**Crystals of two elements: elastic constant C11 and elastic constant C33**

The table covers 9 crystals of two elements. Its columns give the elastic constant C11 and elastic constant C33, as calculated with PBEsol in VASP.

```
crystal  structure  C11 (GPa)  C33 (GPa)
In2O3         R-3m        160        3.1
CdTe        P6_422         66       73.8
Ti2Cd       I4/mmm        210      144.1
TiC       P6_3/mmc        267      553.9
NiMo        P4/mmm        459      331.0
ZrSe     NiAs type        184      264.7
La2Bi       I4/mmm         82      109.3
AgH       wurtzite        127      132.3
Ta3Be2      P4/mbm        334      301.8
```

Most crystals with a higher elastic constant C11 also show a higher elastic constant C33. Compare In2O3 and La2Bi. The elastic constant C11 is 160 GPa for In2O3 and 82 GPa for La2Bi. The elastic constant C33 is 3.1 GPa for In2O3 and 109.3 GPa for La2Bi. So In2O3 has the higher elastic constant C11 but the lower elastic constant C33. Of the crystals in the table, TiC has the highest elastic constant C33, at 553.9 GPa. In2O3 has the lowest, at 3.1 GPa.